### Band gaps in crystals that contain platinum

Calculations with mBJ, performed in VASP 6.6.1, provide the band gaps of 9 crystals that contain platinum, which are shown in the table. The crystal structures were relaxed beforehand with a different method, r2SCAN. The mean atomic mass needs no calculation, since it is determined by the formula of each crystal.

```
crystal         structure  mean atomic mass (u)  band gap (eV)
PdPtTe4            P2_1/c                   135          0.000
Ti4NiPt3Ge4           R3m                    94          0.886
Cs2PtI6             Fm-3m                   136          1.095
ZrPtGe       half-Heusler                   120          1.329
SrPt2PbO6           P-6m2                    78          2.144
La4PtO8              Cmmm                    68          2.651
SrCaPt2O6           P-6m2                    61          2.824
BaSrPt2O6           P-6m2                    71          2.853
Li2PtH6             Fm-3m                    24          4.065
```

The band gap and the mean atomic mass tend to move in opposite directions: most crystals with a larger band gap have a lower mean atomic mass. Not every pair follows this rule. With 1.095 eV against 0.000 eV, Cs2PtI6 has a larger band gap than PdPtTe4, but its mean atomic mass is higher: 136 u compared with 135 u.